**Point defects in crystals that contain silicon: calculated outward shift of the neighbours, maximum shift of a host atom and defect formation energy**

Here you find 12 point defects in crystals that contain silicon with their outward shift of the neighbours, maximum shift of a host atom and defect formation energy, each calculated with SevenNet-l3i5 in SevenNet 0.13.0.

```json
[
  {"crystal": "OsSi", "crystal structure": "P2_13", "defect": "Si-on-Os antisite, cell of 32 atoms", "mean outward shift of neighbours (Å)": -0.036, "max. shift of a host atom (Å)": 0.2, "defect formation energy (eV)": 1.21},
  {"crystal": "Si3SnO8", "crystal structure": "Cmmm", "defect": "Si vacancy (site 1 of 2), cell of 23 atoms", "mean outward shift of neighbours (Å)": 0.196, "max. shift of a host atom (Å)": 0.3, "defect formation energy (eV)": 12.90},
  {"crystal": "SiO2", "crystal structure": "C2/c", "defect": "O vacancy (site 5 of 5), cell of 23 atoms", "mean outward shift of neighbours (Å)": -0.279, "max. shift of a host atom (Å)": 0.4, "defect formation energy (eV)": 5.72},
  {"crystal": "TiPt7Si8", "crystal structure": "Pm", "defect": "Ti-on-Pt antisite (site 3 of 7), cell of 32 atoms", "mean outward shift of neighbours (Å)": 0.017, "max. shift of a host atom (Å)": 0.1, "defect formation energy (eV)": 0.19},
  {"crystal": "TiTaSi4", "crystal structure": "F222", "defect": "Ti vacancy, cell of 35 atoms", "mean outward shift of neighbours (Å)": -0.027, "max. shift of a host atom (Å)": 0.1, "defect formation energy (eV)": 3.32},
  {"crystal": "ZrCuSi2", "crystal structure": "P4/nmm", "defect": "Zr vacancy, cell of 31 atoms", "mean outward shift of neighbours (Å)": -0.102, "max. shift of a host atom (Å)": 0.2, "defect formation energy (eV)": 4.01},
  {"crystal": "Si3Sn9O16", "crystal structure": "C222", "defect": "O vacancy (site 5 of 6), cell of 27 atoms", "mean outward shift of neighbours (Å)": 0.376, "max. shift of a host atom (Å)": 0.4, "defect formation energy (eV)": 3.41},
  {"crystal": "HfCo2Si2", "crystal structure": "I4/mmm", "defect": "Co-on-Hf antisite, cell of 25 atoms", "mean outward shift of neighbours (Å)": 0.006, "max. shift of a host atom (Å)": 0.1, "defect formation energy (eV)": 3.16},
  {"crystal": "ThFe2SiC", "crystal structure": "Cmcm", "defect": "Si vacancy, cell of 29 atoms", "mean outward shift of neighbours (Å)": 0.056, "max. shift of a host atom (Å)": 0.2, "defect formation energy (eV)": 3.06},
  {"crystal": "HfTiSi4", "crystal structure": "F222", "defect": "Hf vacancy, cell of 35 atoms", "mean outward shift of neighbours (Å)": -0.129, "max. shift of a host atom (Å)": 0.3, "defect formation energy (eV)": 3.25},
  {"crystal": "LaRhSi3", "crystal structure": "I4mm", "defect": "La vacancy, cell of 24 atoms", "mean outward shift of neighbours (Å)": -0.011, "max. shift of a host atom (Å)": 0.1, "defect formation energy (eV)": 3.69},
  {"crystal": "NdRh2Si2", "crystal structure": "I4/mmm", "defect": "Nd-on-Rh antisite, cell of 25 atoms", "mean outward shift of neighbours (Å)": 0.316, "max. shift of a host atom (Å)": 0.3, "defect formation energy (eV)": 3.93}
]
```

Knowing the maximum shift of a host atom of a crystal here tells you little about its outward shift of the neighbours. The outward shift of the neighbours is largest for the O vacancy in Si3Sn9O16, at 0.376 Å, and smallest for the O vacancy in SiO2, at -0.279 Å.